Table of volume per atom and Fermi velocity for elemental crystals

This step of the workflow collects the volume per atom and Fermi velocity of 7 elemental crystals, each calculated with r2SCAN+SOC using VASP 6.6.1.

```
crystal  structure  volume per atom (Å³)  mean Fermi velocity (×10⁵ m/s)
Pd             fcc                14.956                           2.877
Lu             hcp                29.138                           2.909
Cu             fcc                11.483                          11.501
W              bcc                15.729                           8.352
Sb             bcc                26.891                          14.500
Au             fcc                17.442                          13.633
Zr             hcp                23.499                           3.419
```

The volume per atom ranges from 11.483 Å³ for Cu to 29.138 Å³ for Lu. There is no clear connection here between the Fermi velocity and the volume per atom.